# Calculated density of states near the Fermi level and volume per atom of crystals of space group P6_3/mmc

The density of states near the Fermi level and volume per atom of 8 crystals of space group P6_3/mmc are given in the table below. None of these values is measured: each was calculated with rev-vdW-DF2 in CP2K.

| crystal | DOS within 0.2 eV of the Fermi level (states/eV per atom) | volume per atom (Å³) |
|---|---|---|
| Ga2InAu2 | 0.345 | 20.72 |
| VPbS2 | 0.398 | 20.56 |
| Pd2Ge | 0.575 | 15.38 |
| TiSn | 0.463 | 27.35 |
| TaS2 | 0.755 | 19.16 |
| Ti2GeC | 0.413 | 13.42 |
| Ti2AlC | 0.347 | 13.90 |
| Zr2AlC | 0.337 | 17.49 |

- In this table there is no clear relationship between the volume per atom and the density of states near the Fermi level.
- Taking the 3 crystals that contain carbon on their own gives a mean density of states near the Fermi level of 0.366 states/eV per atom, while the rest of the table averages 0.507 states/eV per atom.
- The density of states near the Fermi level is highest for TaS2, at 0.755 states/eV per atom, and lowest for Zr2AlC, at 0.337 states/eV per atom.